Crystals that contain rubidium: calculated formation energy and band gap

The following table summarizes the formation energy and band gap calculated for 10 crystals that contain rubidium, where every calculation used PBE in VASP.

| crystal | structure | formation energy (eV/atom) | band gap (eV) |
|---|---|---|---|
| RbKCa2F6 | Fm-3m | -3.45 | 6.3 |
| RbNa3F4 | Cmmm | -2.63 | 5.4 |
| RbAlO2 | Pna2_1 | -2.54 | 3.7 |
| CsRbMg2Cl6 | P-6m2 | -1.98 | 5.0 |
| CsRbCl2 | P4/mmm | -1.93 | 4.9 |
| Rb4SnO4 | P-1 | -1.48 | 2.2 |
| Rb3K3Au2O2 | P-4m2 | -0.72 | 0.2 |
| Rb3K3Ag2O2 | P-4m2 | -0.57 | 0.2 |
| Rb3GaP2 | C2/c | -0.37 | 1.1 |
| RbFeNiAs2 | I-4m2 | -0.36 | 0.0 |

Among the crystals in the table, RbKCa2F6 has the largest band gap (6.3 eV), whereas RbFeNiAs2 has the smallest (0.0 eV). The band gap tends to decrease as the formation energy increases, so that crystals whose formation energy is higher mostly show a smaller band gap. This trend does not hold for every pair, however. Of Rb3GaP2 and Rb3K3Au2O2, Rb3GaP2 has the higher formation energy (-0.37 eV/atom against -0.72 eV/atom), yet its band gap (1.1 eV) is larger than that of Rb3K3Au2O2 (0.2 eV). The 4 crystals that contain oxygen have a mean band gap of 1.6 eV, while the remaining ones average 3.8 eV.